Here you find 9 crystals of three elements with their formation energy and minimum direct gap, all calculated with BLYP using VASP.

```json
[
  {"crystal": "Zr3Hf3N8 (R-3m)", "formation energy (eV/atom)": -1.6686, "minimum direct gap (eV)": 1.029},
  {"crystal": "HfSiC2 (R3m)", "formation energy (eV/atom)": -0.1832, "minimum direct gap (eV)": 1.353},
  {"crystal": "B2PN (P3m1)", "formation energy (eV/atom)": -0.2009, "minimum direct gap (eV)": 1.199},
  {"crystal": "GeSiC2 (R3m)", "formation energy (eV/atom)": 0.0913, "minimum direct gap (eV)": 2.973},
  {"crystal": "Mg4CdS5 (R3m)", "formation energy (eV/atom)": -1.4386, "minimum direct gap (eV)": 2.196},
  {"crystal": "AlInO3 (Cc)", "formation energy (eV/atom)": -2.3825, "minimum direct gap (eV)": 2.135},
  {"crystal": "Li9Bi2Sb (Immm)", "formation energy (eV/atom)": -0.6148, "minimum direct gap (eV)": 0.722},
  {"crystal": "Sc4InN5 (I4/mmm)", "formation energy (eV/atom)": -1.4371, "minimum direct gap (eV)": 0.378},
  {"crystal": "LiGaC (half-Heusler)", "formation energy (eV/atom)": 0.0431, "minimum direct gap (eV)": 1.369}
]
```

Sorting the table by formation energy does not bring the minimum direct gap values into any recognizable order. Compare Mg4CdS5 and Sc4InN5: almost equal in formation energy, at −1.4386 eV/atom and −1.4371 eV/atom, yet far apart in minimum direct gap, at 2.196 eV and 0.378 eV. Of all entries, GeSiC2 has the highest formation energy, at 0.0913 eV/atom, and AlInO3 the lowest, at −2.3825 eV/atom.